**Phosphorus-doped crystals: distance to the site's neighbours and change in volume per atom**

For 10 phosphorus-doped crystals we compute the distance to the site's neighbours and change in volume per atom with PBE, using VASP 6.6.1, and collect the results in the table below.

| crystal | crystal structure | defect | mean distance to neighbours (Å) | change in volume (%) |
|---|---|---|---|---|
| MgTe | Cmc2_1 | P-doped, +1.5% biaxial strain in the (10-10) plane, cell of 32 atoms | 2.55 | -1.917 |
| MgCd2Se3 | P3m1 | P-doped, cell of 24 atoms | 2.54 | -1.147 |
| Cd2TeSe | P-4m2 | P-doped, cell of 32 atoms | 2.53 | -1.009 |
| PtSnSe | P2_13 | P-doped, cell of 24 atoms | 2.45 | -1.829 |
| ZnHgS2 | P3m1 | P-doped, cell of 36 atoms | 2.42 | -0.097 |
| MoSiC2 | P6_3mc | P-doped, cell of 32 atoms | 2.37 | 2.686 |
| Ta4C3 | R3m | P-doped, cell of 28 atoms | 2.37 | 2.889 |
| Mg5ZnO6 | C2/m | P-doped, cell of 24 atoms | 2.36 | 9.032 |
| Si7Ge | P-4m2 | P-doped, −3% biaxial strain in the (001) plane, cell of 32 atoms | 2.34 | -0.387 |
| Si3C | P3m1 | P-doped, cell of 32 atoms | 2.33 | 4.215 |

A larger distance to the site's neighbours tends to go with a smaller change in volume per atom in this table. Compare P-doped Ta4C3 with P-doped Si7Ge. The distance to the site's neighbours of P-doped Ta4C3 is larger (2.37 Å against 2.34 Å), while its change in volume per atom is larger (2.889 % against -0.387 %). The change in volume per atom spans a range from -1.917 % for P-doped MgTe to 9.032 % for P-doped Mg5ZnO6.